**Calculation of maximum shift of a host atom and defect formation energy for sulfur vacancies**

Calculations were carried out with SevenNet at the SevenNet-l3i5 level for 9 sulfur vacancies. The maximum shift of a host atom and defect formation energy obtained are listed below.

<table>
<tr><th>crystal</th><th>crystal structure</th><th>defect</th><th>max. shift of a host atom (Å)</th><th>defect formation energy (eV)</th></tr>
<tr><td>MgZn3HgS5</td><td>R3m</td><td>S vacancy (next to 4 Zn), cell of 29 atoms</td><td>0.919</td><td>3.7</td></tr>
<tr><td>WS2</td><td>–</td><td>S vacancy, sheet, cell of 35 atoms</td><td>0.090</td><td>1.2</td></tr>
<tr><td>Al2CdS4</td><td>spinel</td><td>S vacancy, cell of 27 atoms</td><td>0.734</td><td>2.9</td></tr>
<tr><td>PbS</td><td>rock salt</td><td>S vacancy, cell of 31 atoms</td><td>0.099</td><td>0.8</td></tr>
<tr><td>Li3PS4</td><td>I-42m</td><td>S vacancy, cell of 31 atoms</td><td>0.837</td><td>1.6</td></tr>
<tr><td>Pb2SeS</td><td>R-3m</td><td>S vacancy, cell of 27 atoms</td><td>0.115</td><td>1.7</td></tr>
<tr><td>Zn5TeSeS3</td><td>R3m</td><td>S vacancy (site 3 of 3), cell of 29 atoms</td><td>1.271</td><td>3.2</td></tr>
<tr><td>ZnS</td><td>wurtzite</td><td>S vacancy, cell of 35 atoms</td><td>1.137</td><td>2.4</td></tr>
<tr><td>LaSc2S4I</td><td>P4/mmm</td><td>S vacancy, cell of 31 atoms</td><td>0.327</td><td>2.2</td></tr>
</table>

The defect formation energy and the maximum shift of a host atom are found to rise together in most cases. Not every pair fits. For the S vacancy in LaSc2S4I the defect formation energy is 2.2 eV and the maximum shift of a host atom is 0.327 Å. For the S vacancy in Li3PS4 they are 1.6 eV and 0.837 Å. The maximum shift of a host atom of the S vacancy in LaSc2S4I is smaller, although its defect formation energy is higher.

The extremes of the defect formation energy are given by the S vacancy in MgZn3HgS5 with 3.7 eV at the upper end and by the S vacancy in PbS with 0.8 eV at the lower end. A mean defect formation energy of 3.1 eV is obtained for the 3 crystals that contain zinc, compared with 1.7 eV for the rest. The energies given are for neutral defects, with atoms taken from or given to the pure elements.